**Formation energy and estimated Vickers hardness of crystals of four elements**

For 15 crystals of four elements, formation energy and estimated Vickers hardness were calculated with SevenNet-l3i5+D3(BJ) in SevenNet 0.13.0, and the table gives the results.

| crystal | formation energy (eV/atom) | estimated Vickers hardness (GPa) |
|---|---|---|
| AlGaB2N4 (Amm2) | -0.878 | 23.96 |
| SiGe2Sn3N8 (Cm) | -0.136 | 15.54 |
| Si4GeSnN8 (Pm) | -0.763 | 11.39 |
| B5SbAs2P2 (Imm2) | -0.084 | 10.83 |
| Al3In5As4P4 (Cm) | -0.290 | 4.53 |
| Al2In3As3P2 (R3m) | -0.290 | 4.50 |
| Ga5SbAs2P2 (Imm2) | -0.282 | 4.49 |
| Al4SbAs2P (Amm2) | -0.338 | 4.19 |
| AlIn4As4P (Cm) | -0.236 | 3.83 |
| GaIn5SbAs5 (Cm) | -0.163 | 3.00 |
| In4SbAs2P (Amm2) | -0.129 | 2.91 |
| GaIn5Sb3As3 (Cm) | -0.114 | 2.45 |
| AlGa2InSb4 (Cm) | -0.070 | 2.40 |
| Al2GaIn3Sb6 (Cm) | -0.049 | 2.13 |
| GaIn5Sb5As (Cm) | -0.057 | 2.02 |

As a rule, though not in every case, the crystals with a higher formation energy have a lower estimated Vickers hardness. An exception is SiGe2Sn3N8. Its formation energy, -0.136 eV/atom, is higher than that of Al4SbAs2P, -0.338 eV/atom, but its estimated Vickers hardness, 15.54 GPa, is higher than the 4.19 GPa of Al4SbAs2P. Estimated Vickers hardness values of 10.83 GPa for B5SbAs2P2 and 3.83 GPa for AlIn4As4P give another exception: the estimated Vickers hardness of B5SbAs2P2 is higher, although its formation energy is higher (-0.084 eV/atom against -0.236 eV/atom). Mean estimated Vickers hardness: 16.96 GPa for the 3 crystals that contain nitrogen, 3.94 GPa for the others.